Computed values of the minimum direct gaps are given for 14 crystals that contain gallium. We used HSE06 within VASP. All structures had been relaxed with PBEsol before these calculations. The mean atomic mass is not a computed result. It follows directly from the chemical formula.

| crystal | mean atomic mass (u) | minimum direct gap (eV) |
|---|---|---|
| Sc2Al2GaN5 (Imm2) | 28 | 3.68 |
| GaF3 (R-3c) | 32 | 7.57 |
| Sc2GaN3 (I4/mmm) | 34 | 1.55 |
| AlGa2N3 (P6_3mc) | 35 | 3.84 |
| MgGaInO4 (R3m) | 39 | 3.87 |
| GaCuO2 (P6_3/mmc) | 41 | 3.82 |
| GaN (NiAs type) | 42 | 3.02 |
| CaGaGeH (P3m1) | 46 | 1.77 |
| GaB2As3 (Imm2) | 53 | 1.50 |
| Ga5AsP4 (I-4) | 55 | 2.57 |
| AlGa3SbP3 (P3m1) | 56 | 0.31 |
| GaIn3As4 (P3m1) | 89 | 0.39 |
| Ga2BiP (I-42d) | 95 | 0.54 |
| Ga2InSb3 (I-4m2) | 103 | 0.58 |

A larger minimum direct gap usually goes with a lower mean atomic mass in this set. Compare MgGaInO4 with Sc2Al2GaN5. The minimum direct gap is larger for MgGaInO4 (3.87 eV against 3.68 eV). The mean atomic mass is higher for MgGaInO4 (39 u against 28 u).

The trend likewise fails for GaCuO2 and Sc2GaN3. With 3.82 eV against 1.55 eV, GaCuO2 has the larger minimum direct gap. The mean atomic mass of GaCuO2 (41 u) is still higher than that of Sc2GaN3 (34 u). At 7.57 eV, GaF3 shows the largest minimum direct gap of the set. AlGa3SbP3 shows the smallest, with 0.31 eV.